The table lists the work function, density of states near the Fermi level and mean nearest-neighbour distance of 11 films with (010) faces that contain germanium, as calculated with r2SCAN in the unnamed code.

```
crystal           crystal structure                     film  work function (eV)  DOS within 0.2 eV of the Fermi level (states/eV per atom)  mean nearest-neighbour distance (Å)
W2MoSi5Ge(010)                   Cm                    6.8 Å                 4.3                                                      0.665                                2.536
WSiGe(010)                     Pmmn                   12.1 Å                 4.6                                                      0.501                                2.592
Pt2SiGe(010)                 Pmc2_1                   17.9 Å                 4.7                                                      0.346                                2.409
Ti2PdSi2Ge(010)                   –   9 Å, Pd at the surface                 4.3                                                      0.667                                2.549
W2Si3Ge(010)                   Amm2                    4.6 Å                 4.5                                                      0.626                                2.535
NiPtGe2(010)                 Pmn2_1                   11.2 Å                 4.8                                                      0.362                                2.419
Th3LuSi2Ge2(010)                  –  12 Å, Lu at the surface                 3.7                                                      0.710                                2.846
TiNi8Si2Ge(010)                   –  10 Å, Ti at the surface                 3.3                                                      0.624                                2.304
Ti2SiGe(010)                   C2/m                    3.7 Å                 3.9                                                      1.048                                2.611
Cu2GeTe3(010)                  Imm2                   18.8 Å                 4.7                                                      0.157                                2.540
Rh2SiGe(010)                 Pmc2_1                   19.3 Å                 4.5                                                      0.311                                2.383
```

For Ti2SiGe(010) a density of states near the Fermi level of 1.048 states/eV per atom was obtained, the highest in the set, and for Cu2GeTe3(010) one of 0.157 states/eV per atom, the lowest. A tendency is seen for the work function to fall as the density of states near the Fermi level rises: a higher density of states near the Fermi level mostly goes with a smaller work function. An exception is found in Ti2PdSi2Ge(010) and TiNi8Si2Ge(010): the density of states near the Fermi level of Ti2PdSi2Ge(010) is higher (0.667 states/eV per atom against 0.624 states/eV per atom), yet its work function is larger (4.3 eV against 3.3 eV). The density of states near the Fermi level is nearly the same for W2Si3Ge(010) (0.626 states/eV per atom) and TiNi8Si2Ge(010) (0.624 states/eV per atom), but the work function differs clearly: 4.5 eV against 3.3 eV.